### Elastic constant C11, entropy at 298 K and heat capacity at 300 K of crystals that contain copper

Listed below are the elastic constant C11, entropy at 298 K and heat capacity at 300 K of 10 crystals that contain copper. The values were calculated with UPET at the PET-OMAD-S level.

```
crystal            C11 (GPa)  entropy at 298 K (J/(K·mol of atoms))  isobaric heat capacity at 300 K (J/(K·mol of atoms))
NbCu3Te4 (P-43m)       60.05                                     40                                                  24.1
CuI (zinc blende)      60.06                                     45                                                  24.6
GaCuS2 (I-42d)        110.16                                     30                                                  22.6
ScInCu2 (Heusler)     132.48                                     37                                                  24.5
NiCu2 (fluorite)      136.86                                     36                                                  23.4
Al2NiCu (R3m)         166.59                                     29                                                  23.5
YCu5 (P6/mmm)         169.52                                     36                                                  24.1
InCuO2 (P6_3/mmc)     176.18                                     25                                                  20.2
ScCuAs2 (P4/nmm)      177.89                                     34                                                  24.0
YCuO2 (P6_3/mmc)      195.51                                     24                                                  20.3
```

In most cases, the entropy at 298 K is lower where the elastic constant C11 is higher. This tendency is not followed by YCu5 and GaCuS2. Although the elastic constant C11 of YCu5 is higher (169.52 GPa against 110.16 GPa), its entropy at 298 K of 36 J/(K·mol of atoms) is higher than the 30 J/(K·mol of atoms) of GaCuS2. A close match in elastic constant C11 between InCuO2 (176.18 GPa) and ScCuAs2 (177.89 GPa) is not reflected in the entropy at 298 K, which amounts to 25 J/(K·mol of atoms) and 34 J/(K·mol of atoms), respectively. With 195.51 GPa, the elastic constant C11 of YCuO2 is the highest in the set. The lowest elastic constant C11, 60.05 GPa, is calculated for NbCu3Te4.